We begin with a table of 18 crystals of space group P-6m2, giving the density, mean nearest-neighbour distance and maximum zone-centre phonon frequency without LO shift of each as calculated with optB88-vdW in the program SIESTA.

<table>
<tr><th>crystal</th><th>density (g/cm³)</th><th>mean nearest-neighbour distance (Å)</th><th>max. phonon at Γ, no LO shift (cm⁻¹)</th></tr>
<tr><td>TaWN2</td><td>15.227</td><td>2.220</td><td>543.09</td></tr>
<tr><td>TaNbN2</td><td>11.386</td><td>2.237</td><td>604.22</td></tr>
<tr><td>TaNbC2</td><td>10.559</td><td>2.277</td><td>672.08</td></tr>
<tr><td>WSeO</td><td>9.702</td><td>2.336</td><td>659.14</td></tr>
<tr><td>WSO</td><td>8.698</td><td>2.256</td><td>670.15</td></tr>
<tr><td>TaNbP2</td><td>8.609</td><td>2.553</td><td>390.68</td></tr>
<tr><td>WMoO4</td><td>8.300</td><td>2.052</td><td>717.36</td></tr>
<tr><td>WMoTe4</td><td>8.138</td><td>2.772</td><td>269.52</td></tr>
<tr><td>WMoSe4</td><td>7.712</td><td>2.573</td><td>333.76</td></tr>
<tr><td>MoTeSe</td><td>6.930</td><td>2.676</td><td>318.61</td></tr>
<tr><td>WMoS4</td><td>6.125</td><td>2.434</td><td>451.29</td></tr>
<tr><td>TaMoS4</td><td>5.873</td><td>2.461</td><td>433.76</td></tr>
<tr><td>TaCrS4</td><td>5.497</td><td>2.409</td><td>447.23</td></tr>
<tr><td>InBN2</td><td>5.155</td><td>1.921</td><td>884.83</td></tr>
<tr><td>Ti2SiGe</td><td>4.579</td><td>2.609</td><td>378.45</td></tr>
<tr><td>GaInS2</td><td>4.191</td><td>2.486</td><td>332.05</td></tr>
<tr><td>BN</td><td>2.336</td><td>1.459</td><td>1375.02</td></tr>
<tr><td>B2PN</td><td>2.196</td><td>1.704</td><td>1329.58</td></tr>
</table>

- Of all the crystals listed, TaWN2 has the highest density (15.227 g/cm³) and B2PN the lowest (2.196 g/cm³).
- Setting the density against the maximum zone-centre phonon frequency without LO shift, we find no consistent pattern in these crystals.
- Splitting the table, the mean density is 3.229 g/cm³ for the 3 crystals that contain boron and 8.102 g/cm³ for the remaining ones.
- In WMoO4 8.300 g/cm³, WMoS4 6.125 g/cm³, WMoSe4 7.712 g/cm³, WMoTe4 8.138 g/cm³ the density does not move in one direction all the way down the group.